# Crystals that contain lead: elastic constant C12 and mean nearest-neighbour distance

Listed here are 13 crystals that contain lead together with their elastic constant C12 and mean nearest-neighbour distance. The calculations used PET-OMat-S as implemented in UPET.

| crystal | structure | C12 (GPa) | mean nearest-neighbour distance (Å) |
|---|---|---|---|
| SiPb3Se | P3m1 | 25 | 2.8851 |
| AlCo3Pb2 | I4/mmm | 90 | 2.6540 |
| CdPb4Te4S | R3m | 39 | 3.1365 |
| ThIrPb | P-62m | 91 | 2.9661 |
| VPd2Pb | Heusler | 125 | 2.8369 |
| HgPbS2 | P3m1 | 29 | 2.6665 |
| Ru4Ge3Pb | R3 | 114 | 2.5170 |
| ZnPbS2 | P-4m2 | 28 | 2.5166 |
| Pb4TeSeS2 | P3m1 | 37 | 2.8874 |
| NiRhPb4 | I422 | 54 | 2.9194 |
| HgPb3Te4 | R-3m | 56 | 3.2162 |
| PdPb | NiAs type | 77 | 2.8602 |
| GePbTeS | R3m | 22 | 2.8469 |

In this table, elastic constant C12 and mean nearest-neighbour distance show no clear relation. The elastic constant C12 is highest for VPd2Pb and lowest for GePbTeS, at 125 GPa and 22 GPa respectively.